**The change in volume per atom and distance to the site's neighbours of point defects in crystals that contain arsenic**

Using PET-OMAD-S as implemented in UPET, the change in volume per atom and distance to the site's neighbours were computed for 12 point defects in crystals that contain arsenic. The table summarizes these values.

```
crystal    crystal structure                                             defect  change in volume (%)  mean distance to neighbours (Å)
InB2As2P                P3m1                         Si-doped, cell of 24 atoms                 4.761                             2.37
LaAs               rock salt                                           12.5% Sn                 2.311                             3.18
GaAs             zinc blende                                           12.5% Ge                 0.763                             2.49
In4AsP3                P-43m                         Si-doped, cell of 32 atoms                 0.495                             2.55
InAs                    R-3m    25% Sn, +0.8% biaxial strain in the (111) plane                 0.461                             2.84
GaAlAs2                   Cm  6.25% Se, −0.8% biaxial strain in the (100) plane                 0.083                             2.55
YCuAs2                P4/nmm                         Zn-doped, cell of 32 atoms                -0.037                             2.87
AlGaSbAs                 R3m                         Si-doped, cell of 28 atoms                -0.050                             2.44
Mg10InAs                Amm2                                           3.33% Cd                -0.377                             3.11
CdGeAs2                 Amm2                         Al-doped, cell of 32 atoms                -0.521                             2.48
AlGa4AsP4                R3m                         Si-doped, cell of 30 atoms                -0.552                             2.29
In2SbAs                P-4m2                         Al-doped, cell of 32 atoms                -1.264                             2.59
```

The values of distance to the site's neighbours span the interval between Si-doped AlGa4AsP4, at 2.29 Å, and LaAs with 12.5% Sn, at 3.18 Å. The distance to the site's neighbours does not follow the change in volume per atom in any evident way here.